**Table of maximum gap near the Fermi level and maximum shift of a host atom for silicon interstitials**

Using VASP with PBE, we computed maximum gap near the Fermi level and maximum shift of a host atom for 13 silicon interstitials. The values follow.

```json
[
  {"crystal": "SiO2", "crystal structure": "C2", "defect": "Si interstitial, cell of 25 atoms", "max. gap near the Fermi level (eV)": 2.955, "max. shift of a host atom (Å)": 1.535},
  {"crystal": "Si2CO6", "crystal structure": "C2", "defect": "Si interstitial, cell of 37 atoms", "max. gap near the Fermi level (eV)": 2.305, "max. shift of a host atom (Å)": 0.920},
  {"crystal": "Si3Ge3N8", "crystal structure": "R3", "defect": "Si interstitial, cell of 29 atoms", "max. gap near the Fermi level (eV)": 1.663, "max. shift of a host atom (Å)": 0.664},
  {"crystal": "SiS2", "crystal structure": "I-42d", "defect": "Si interstitial, cell of 31 atoms", "max. gap near the Fermi level (eV)": 1.390, "max. shift of a host atom (Å)": 1.004},
  {"crystal": "Zr2SiGeO8", "crystal structure": "I-4", "defect": "Si interstitial, cell of 25 atoms", "max. gap near the Fermi level (eV)": 1.259, "max. shift of a host atom (Å)": 1.509},
  {"crystal": "Zn2SiSnO6", "crystal structure": "R3", "defect": "Si interstitial, cell of 41 atoms", "max. gap near the Fermi level (eV)": 1.166, "max. shift of a host atom (Å)": 0.995},
  {"crystal": "SiGe5N8", "crystal structure": "I-4", "defect": "Si interstitial, cell of 29 atoms", "max. gap near the Fermi level (eV)": 1.058, "max. shift of a host atom (Å)": 1.138},
  {"crystal": "Ga2SiO5", "crystal structure": "Pnma", "defect": "Si interstitial, cell of 33 atoms", "max. gap near the Fermi level (eV)": 0.919, "max. shift of a host atom (Å)": 0.905},
  {"crystal": "Si2GeN4", "crystal structure": "I-42d", "defect": "Si interstitial, cell of 29 atoms", "max. gap near the Fermi level (eV)": 0.656, "max. shift of a host atom (Å)": 0.581},
  {"crystal": "Si4Ge", "crystal structure": "Cm", "defect": "Si interstitial, cell of 31 atoms", "max. gap near the Fermi level (eV)": 0.501, "max. shift of a host atom (Å)": 0.142},
  {"crystal": "Si", "crystal structure": "P6_3/mmc", "defect": "Si interstitial, cell of 37 atoms", "max. gap near the Fermi level (eV)": 0.344, "max. shift of a host atom (Å)": 0.087},
  {"crystal": "SiC", "crystal structure": "P6_3mc", "defect": "Si interstitial, +1.2% biaxial strain in the (0001) plane, cell of 33 atoms", "max. gap near the Fermi level (eV)": 0.313, "max. shift of a host atom (Å)": 0.193},
  {"crystal": "SiGe", "crystal structure": "Cm", "defect": "Si interstitial, cell of 37 atoms", "max. gap near the Fermi level (eV)": 0.256, "max. shift of a host atom (Å)": 0.180}
]
```

With 1.535 Å, the Si interstitial in SiO2 tops the table in maximum shift of a host atom. At the bottom is the Si interstitial in Si, with 0.087 Å. A larger maximum shift of a host atom mostly goes with a larger maximum gap near the Fermi level.

One case against the tendency is the Si interstitial in SiGe5N8 versus the Si interstitial in Si3Ge3N8: maximum shift of a host atom 1.138 Å against 0.664 Å, but maximum gap near the Fermi level 1.058 eV against 1.663 eV, so the maximum gap near the Fermi level of the Si interstitial in SiGe5N8 is smaller. Averaged over the 5 crystals that contain oxygen, the maximum shift of a host atom is 1.173 Å. For the rest it is 0.499 Å. Similar maximum shift of a host atom, different maximum gap near the Fermi level: the Si interstitial in Si2CO6 has 0.920 Å and 2.305 eV, the Si interstitial in Ga2SiO5 has 0.905 Å and 0.919 eV.